For each of 15 films with (001) faces that contain oxygen, the table gives the ionisation energy and band gap as calculated with HSE06@PBE in GPAW. The geometries come from a prior relaxation carried out with LDA.

\begin{tabular}{lrrrr}
\hline
crystal & crystal structure & film & ionisation energy (eV) & band gap (eV) \\
\hline
MgCdO2(001) & – & 8 Å, Cd at the surface & 3.948 & 1.5 \\
ZnSnO3(001) & C2/m & 17.4 Å & 9.098 & 3.1 \\
TaNO(001) & P2\_1/c & 7.6 Å & 7.629 & 3.1 \\
AlGaO3(001) & C2/m & 11.0 Å & 8.133 & 3.4 \\
Mg4ZnO5(001) & Immm & 22.1 Å & 5.912 & 3.6 \\
Na4Br2O(001) & I4/mmm & 7.3 Å & 5.470 & 3.8 \\
Ta2O5(001) & C2/m & 13.8 Å & 7.613 & 4.0 \\
WPbO4(001) & I4\_1/a & 8.7 Å & 7.343 & 4.0 \\
Ba2SnO4(001) & I4/mmm & 13.2 Å & 4.996 & 4.1 \\
Si5S2O8(001) & – & 9 Å, S at the surface & 7.882 & 4.2 \\
BaCO3(001) & Pnma & 17.7 Å & 5.494 & 4.9 \\
MgSiO3(001) & Pnma & 4.8 Å & 7.359 & 5.2 \\
MgO(001) & rock salt & 10.4 Å & 6.477 & 5.2 \\
ZrHfO4(001) & P2\_1/c & 5.3 Å & 7.910 & 5.4 \\
SiO2(001) & P4\_12\_12 & 6.9 Å & 9.262 & 5.6 \\
\hline
\end{tabular}

The largest band gap in the table belongs to SiO2(001) (5.6 eV), the smallest to MgCdO2(001) (1.5 eV). I see no clear connection between the band gap and the ionisation energy of these crystals. I split the table into the 3 crystals that contain silicon and the others. The mean band gap is 5.0 eV in the first group and 3.8 eV in the second.